Mean nearest-neighbour distance, work function, maximum atomic spin moment and density of states near the Fermi level for a set of films with (001) faces

The table lists mean nearest-neighbour distance, work function, maximum atomic spin moment and density of states near the Fermi level for 6 films with (001) faces. All values were obtained from PBE calculations in GPAW.

```
crystal,crystal structure,film,mean nearest-neighbour distance (Å),work function (eV),max. spin moment of an atom (μB),DOS within 0.2 eV of the Fermi level (states/eV per atom)
Ni(001),fcc,8.8 Å,2.451,4.9,0.8,1.7
Co4Ir(001),C2/m,16.1 Å,2.475,4.4,1.9,1.4
Fe2Au3(001),–,"10 Å, Fe at the surface",2.744,4.2,3.0,1.1
Fe(001),bcc,7.1 Å,2.453,3.8,2.9,1.1
Co5Cu2(001),–,"12 Å, Cu at the surface",2.483,4.6,1.8,1.0
VO2(001),rutile,7.1 Å,1.840,4.9,1.0,0.5
```

The data show a tendency for mean nearest-neighbour distance to be larger where maximum atomic spin moment is larger. An exception is Fe(001), whose maximum atomic spin moment of 2.9 μB exceeds that of Co5Cu2(001) (1.8 μB), yet whose mean nearest-neighbour distance (2.453 Å) is smaller than that of Co5Cu2(001) (2.483 Å). With 2.744 Å, the mean nearest-neighbour distance of Fe2Au3(001) is the largest in the set. At the other end, VO2(001) has 1.840 Å.